Crystals of space group Pm, band gap and effective electron mass

I ran GLLB-SC calculations in GPAW 26.7.0 for 14 crystals of space group Pm, and the table collects their band gap and effective electron mass. Structure relaxation was done earlier with r2SCAN, and I kept those structures here.

```
crystal	band gap (eV)	electron mass (mₑ)
Si11Ge5	0.8	0.27
ScAlGaInAs4	1.2	0.10
ZnCd3Se4	1.5	0.10
Mg2Zn2Cd4Te5Se3	1.5	0.12
AlGaIn2N4	1.6	0.15
Ga7BP8	1.8	0.27
ZnCdSeS	1.9	0.14
ZnCd3S4	2.5	0.18
MgZn3O4	3.0	0.30
Si4GePbN8	3.0	0.56
Ga7BN8	3.6	0.23
SiGe5N8	4.2	0.29
ScAlGa2N4	4.5	0.29
Sc3InO6	5.3	0.57
```

Where the band gap is larger, the effective electron mass is usually larger too. ZnCdSeS does not fit the trend. Compared with Si11Ge5, its band gap is larger (1.9 eV against 0.8 eV), while its effective electron mass is smaller (0.14 mₑ against 0.27 mₑ). I also found SiGe5N8 and Si4GePbN8 going against it. With 4.2 eV against 3.0 eV, SiGe5N8 has a larger band gap than Si4GePbN8, while its effective electron mass of 0.29 mₑ is smaller than that of Si4GePbN8, which is 0.56 mₑ.